# Table of volume per atom and density for crystals of two elements

For 9 crystals of two elements, the table lists volume per atom and density as calculated at the r2SCAN+rVV10 level in the unnamed code. The mean atomic mass needs no calculation. I derived it from the formula of each crystal.

```
crystal  structure  volume per atom (Å³)  density (g/cm³)  mean atomic mass (u)
Si2Ge         P3m1                20.784             3.43                  42.9
V3Ni         Pm-3n                12.354             7.11                  52.9
CrNi4         I4/m                10.389             9.17                  57.4
NiCu          R-3m                10.720             9.47                  61.1
AlBr3         C2/m                26.876             4.12                  66.7
Ni3Mo         Pmmn                11.439             9.87                  68.0
Nb3Ga        Pm-3n                17.061             8.48                  87.1
Nb3Rh        Pm-3n                16.917             9.36                  95.4
In2Ni       P4/mmm                19.218             8.30                  96.1
```

At the top end of volume per atom is AlBr3 with 26.876 Å³. At the bottom end is CrNi4 with 10.389 Å³. I see a general tendency for the density to decrease as the volume per atom increases.

The tendency does not hold for Ni3Mo and CrNi4. Although Ni3Mo has the larger volume per atom, 11.439 Å³ compared with 10.389 Å³, its density of 9.87 g/cm³ is higher than the 9.17 g/cm³ of CrNi4. Although the atoms of Ni3Mo take up more room than those of CrNi4, Ni3Mo has the higher density. This follows from the mean atomic mass, which is 68.0 u for Ni3Mo and 57.4 u for CrNi4. The larger mass outweighs the larger volume.